# Band gap, mean nearest-neighbour distance and density of crystals of three elements, calculated values

The table lists the band gap, mean nearest-neighbour distance and density of 12 crystals of three elements, calculated with r2SCAN+D3(BJ) in the unnamed code. Unlike the other columns, the mean atomic mass is derived from the formula rather than calculated.

```
crystal            band gap (eV)  mean nearest-neighbour distance (Å)  density (g/cm³)  mean atomic mass (u)
CaMg14Nb (P-6m2)            0.00                                3.056             2.20                 29.58
Ti2CuAg (P4mm)              0.00                                2.661             7.33                 66.79
Ta2Al5Ag (P4/mmm)           0.00                                2.738             7.85                 75.58
Ga2CdBi2 (Cmmm)             0.00                                2.854             8.52                133.96
Ta2NbC3 (P-3m1)             0.00                                2.219            12.29                 81.81
NaCdSb (Pnma)               0.39                                2.969             5.44                 85.72
InGeTe3 (P-31m)             0.77                                2.628             5.93                114.05
AlInP2 (P-4m2)              1.89                                2.416             3.73                 50.94
TiSn3O8 (Immm)              2.50                                1.998             6.35                 44.33
BaSrO4 (Cmmm)               3.07                                1.864             5.27                 48.16
SiGe3O8 (P3m1)              4.36                                1.664             2.64                 31.16
La2Hf2O7 (Fd-3m)            4.78                                2.152             7.99                 67.89
```

Averaged over the 4 crystals that contain oxygen, the band gap is 3.68 eV, against 0.38 eV for the other crystals. Crystals with a larger band gap tend to have a smaller mean nearest-neighbour distance. Compared with Ti2CuAg, NaCdSb has a larger band gap (0.39 eV against 0.00 eV) but a larger mean nearest-neighbour distance (2.969 Å against 2.661 Å), contrary to the trend.